The density, volume per atom and band gap of 16 crystals with the cubic perovskite structure are listed below. They were computed with VASP, using r2SCAN. Unlike the other columns, the mean atomic mass comes from the formula alone.

| crystal | density (g/cm³) | volume per atom (Å³) | mean atomic mass (u) | band gap (eV) |
|---|---|---|---|---|
| PbZrO3 | 7.98 | 14.4 | 69 | 2.84 |
| RbGeF3 | 4.12 | 17.3 | 43 | 2.06 |
| ZrAlPd3 | 7.95 | 18.3 | 87 | 0.00 |
| RuSbS3 | 5.39 | 19.7 | 64 | 0.00 |
| NaSnF3 | 3.32 | 19.9 | 40 | 1.13 |
| BeNiAg3 | 6.39 | 20.3 | 78 | 0.00 |
| YCuSe3 | 5.92 | 21.9 | 78 | 0.00 |
| ScAgGe3 | 5.19 | 23.7 | 74 | 0.00 |
| NaMgBr3 | 3.26 | 29.3 | 57 | 3.63 |
| TlSnCl3 | 4.24 | 33.6 | 86 | 0.73 |
| NaCaBr3 | 2.80 | 35.9 | 61 | 3.80 |
| NaCdI3 | 4.13 | 41.5 | 103 | 0.16 |
| NaSrBr3 | 2.79 | 41.7 | 70 | 3.71 |
| RbSrBr3 | 3.26 | 42.0 | 83 | 4.60 |
| NaSnI3 | 3.64 | 47.7 | 104 | 0.42 |
| KBaI3 | 3.05 | 60.7 | 111 | 3.76 |

In most cases, a larger band gap goes with a lower density. Compare PbZrO3 with ScAgGe3. The band gap is larger for PbZrO3 (2.84 eV) than for ScAgGe3 (0.00 eV). Still, the density of PbZrO3 is higher, at 7.98 g/cm³ against 5.19 g/cm³. The mean band gap is 3.93 eV for the 4 crystals that contain bromine. It is 0.92 eV for the remaining crystals.